This table covers 12 crystals of space group P4/mmm. Their minimum direct gaps were calculated with GLLB-SC using GPAW 26.7.0. All structures were first relaxed with PBEsol. Only the formula is needed for the mean atomic mass, which is therefore not a result of the calculations.

\begin{tabular}{lrr}
\hline
crystal & mean atomic mass (u) & minimum direct gap (eV) \\
\hline
CsPbIBr2 & 125 & 2.360 \\
Ba2SeS & 96 & 4.064 \\
CsKICl & 84 & 7.759 \\
Sr2SeS & 72 & 4.500 \\
Ba2TiSnO6 & 54 & 4.016 \\
BaZr2SnO6 & 53 & 5.240 \\
CaZr2PbO6 & 53 & 5.828 \\
Ba2ZrTiO6 & 51 & 3.951 \\
Ca2SeS & 48 & 4.196 \\
Sr2TiSnO6 & 44 & 4.388 \\
Cs2SrV4O12 & 39 & 4.349 \\
SrZrAl2O6 & 33 & 4.538 \\
\hline
\end{tabular}

Of the crystals listed, CsKICl has the largest minimum direct gap, 7.759 eV, and CsPbIBr2 the smallest, 2.360 eV. Sorting the table by mean atomic mass does not bring the minimum direct gaps into any clear order.